**Films with (100) faces compared by band gap, ionisation energy and surface energy**

This table holds calculated values of band gap, ionisation energy and surface energy for 12 films with (100) faces. The calculations used r2SCAN and were run in VASP.

\begin{tabular}{lrrrrr}
\hline
crystal & crystal structure & film & band gap (eV) & ionisation energy (eV) & surface energy (J/m²) \\
\hline
SiO2(100) & C222\_1 & 4.3 Å & 6.40 & 8.8 & 0.670 \\
ZrGeO4(100) & Cmmm & 6.5 Å & 2.25 & 8.3 & 0.840 \\
ZrTiO4(100) & Pmma & 9.7 Å & 2.64 & 6.7 & 0.953 \\
Al4GaP5(100) & Imm2 & 3.9 Å & 2.61 & 6.2 & 0.810 \\
ZnCd2S3(100) & C2 & 6.0 Å & 2.36 & 6.2 & 0.502 \\
Mg5Te3Se2(100) & C2/m & 9.2 Å & 2.10 & 5.4 & 0.346 \\
Ag2HgSiTe4(100) & I-42m & 6.3 Å & 1.21 & 5.4 & 0.336 \\
KAgSb2S4(100) & C2 & 17.1 Å & 1.51 & 5.1 & 0.070 \\
Si4SnC(100) & Imm2 & 3.6 Å & 1.17 & 5.1 & 0.825 \\
Hf2N2O(100) & C2/m & 4.4 Å & 1.90 & 5.0 & 2.089 \\
Pb2SeS(100) & Pmn2\_1 & 8.6 Å & 1.42 & 4.7 & 0.270 \\
CsCrCl3(100) & C2/m & 18.6 Å & 0.81 & 3.6 & 0.135 \\
\hline
\end{tabular}

The ionisation energy is highest for SiO2(100) at 8.8 eV and lowest for CsCrCl3(100) at 3.6 eV. The band gap and the ionisation energy tend to move together. Where the band gap is larger, the ionisation energy is mostly higher too.

Hf2N2O(100) and Ag2HgSiTe4(100) go against this tendency. Hf2N2O(100) has the larger band gap (1.90 eV against 1.21 eV), yet its ionisation energy, 5.0 eV, is lower than that of Ag2HgSiTe4(100), 5.4 eV. Crystals that contain oxygen (4 in the table) reach a mean ionisation energy of 7.2 eV, compared with 5.2 eV for the rest.